**A look at mean nearest-neighbour distance and net spin moment per atom in crystals of space group C2/m**

What follows are the calculated mean nearest-neighbour distance and net spin moment per atom of 8 crystals of space group C2/m. The method was PBEsol, and the program was VASP 6.6.1.

| crystal | mean nearest-neighbour distance (Å) | net moment per atom (μB) |
|---|---|---|
| MnPd | 2.6476 | 0.000 |
| Al3CoIr2 | 2.5102 | 0.020 |
| Ta4Co7Ni | 2.4744 | 0.076 |
| Ni3Cu4 | 2.4586 | 0.022 |
| Fe5Co2 | 2.4189 | 2.269 |
| Fe4Ni | 2.4093 | 2.039 |
| Hf4Cr3N7 | 2.1198 | 0.504 |
| Cu2As2O7 | 1.7419 | 0.159 |

As a rule, the net spin moment per atom is smaller where the mean nearest-neighbour distance is larger. Fe5Co2 and Cu2As2O7 go against this tendency. Fe5Co2 has the larger mean nearest-neighbour distance, 2.4189 Å against 1.7419 Å. Yet its net spin moment per atom is larger, 2.269 μB against 0.159 μB. The net spin moment per atom spans a range from 0.000 μB for MnPd to 2.269 μB for Fe5Co2.